**Calculated density, formation energy and volume per atom of crystals of space group P3m1 that contain carbon**

The values in the table below are the density, formation energy and volume per atom of 9 crystals of space group P3m1 that contain carbon, calculated with PBEsol using the unnamed plane-wave code.

\begin{tabular}{lrrr}
\hline
crystal & density (g/cm³) & formation energy (eV/atom) & volume per atom (Å³) \\
\hline
Ta2V3MoC6 & 9.687 & -0.452 & 9.75 \\
SiC & 3.221 & -0.274 & 10.33 \\
RuMo3CN3 & 9.275 & -0.223 & 9.91 \\
ZrHf2SiC4 & 7.575 & -0.162 & 14.37 \\
NbSi5C6 & 3.865 & -0.115 & 10.93 \\
ZrSi4Ge2C3 & 4.635 & -0.042 & 13.79 \\
Si5C3 & 3.024 & 0.101 & 12.11 \\
GePbCO & 7.842 & 0.389 & 16.30 \\
Si3Sn2C3 & 4.375 & 1.170 & 16.97 \\
\hline
\end{tabular}

The formation energy and the volume per atom broadly go together here, so that a higher formation energy usually comes with a larger volume per atom. An example that does not follow the pattern is Si5C3, whose formation energy of 0.101 eV/atom exceeds the -0.162 eV/atom of ZrHf2SiC4, while the volume per atom of Si5C3 (12.11 Å³) is smaller than that of ZrHf2SiC4 (14.37 Å³).